## Calculated band gaps for crystals that contain arsenic

The table below lists band gaps for 8 crystals that contain arsenic, calculated with HSE03 in VASP. The structures used were those relaxed previously with LDA, a separate method. The mean atomic mass requires no calculation of the kind described here. It is fixed by the formula.

```
crystal	structure	band gap (eV)	mean atomic mass (u)
TaAs	I4_1md	0.000	127.9
Cs4Mg2SbAsI2	Cm	1.766	103.1
AlGa4In3As8	Pm	1.065	78.1
In3AsPN	P3m1	0.000	77.4
Al5In3As8	Amm2	1.834	67.4
AlBAs2	R3m	0.885	46.9
Al3AsPN	P3m1	0.000	33.5
B3AsPN	P3m1	0.967	25.4
```

- Within this set, the mean atomic mass gives no clear indication of the band gap.
- For the 3 entries that contain phosphorus, the mean band gap comes to 0.322 eV. The rest of the table averages 1.110 eV.
- Although AlGa4In3As8 and In3AsPN are close in mean atomic mass, at 78.1 u and 77.4 u, their band gap is 1.065 eV and 0.000 eV respectively.

Not all of these crystals are known to be obtainable. Such calculations cannot decide this, and some exist only in calculation.